Defect formation energy and gap between filled and empty levels for a set of oxygen interstitials

For 9 oxygen interstitials, the table gives defect formation energy and gap between filled and empty levels. The values come from LDA calculations run in CP2K.

| crystal | crystal structure | defect | defect formation energy (eV) | gap between filled and empty levels (eV) |
|---|---|---|---|---|
| Si | R-3m | O interstitial, −2% biaxial strain in the (111) plane, cell of 33 atoms | −2.801 | 0.48 |
| Al2In2As3P | R3m | O interstitial, cell of 33 atoms | −1.944 | 0.68 |
| Ge | P6_3/mmc | O interstitial, +1.2% biaxial strain in the (0001) plane, cell of 37 atoms | −1.922 | 0.00 |
| ZnAl2S4 | spinel | O interstitial, cell of 29 atoms | −0.881 | 1.66 |
| MgIn2S4 | spinel | O interstitial, cell of 29 atoms | −0.798 | 1.17 |
| Se | P3_121 | O interstitial, cell of 28 atoms | 0.025 | 0.27 |
| Mg2H2O3 | P-3m1 | O interstitial, cell of 29 atoms | 1.098 | 4.16 |
| GaAl3N4 | R-3m | O interstitial, cell of 33 atoms | 1.415 | 3.03 |
| SiGeSn2O8 | Cmm2 | O interstitial, cell of 25 atoms | 2.479 | 1.99 |

The O interstitial in Mg2H2O3 and the O interstitial in Ge mark the two ends of the range in gap between filled and empty levels, with 4.16 eV and 0.00 eV. As a rule, the entries with a higher defect formation energy are also those with a larger gap between filled and empty levels.

The trend does not hold for the O interstitial in Ge and the O interstitial in Si. Although the defect formation energy of the O interstitial in Ge is higher (−1.922 eV versus −2.801 eV), its gap between filled and empty levels is smaller (0.00 eV versus 0.48 eV). Another case runs against the tendency. The defect formation energy of the O interstitial in Se (0.025 eV) is higher than that of the O interstitial in Al2In2As3P (−1.944 eV), whereas the gap between filled and empty levels of the O interstitial in Se (0.27 eV) is smaller than the gap between filled and empty levels of the O interstitial in Al2In2As3P (0.68 eV).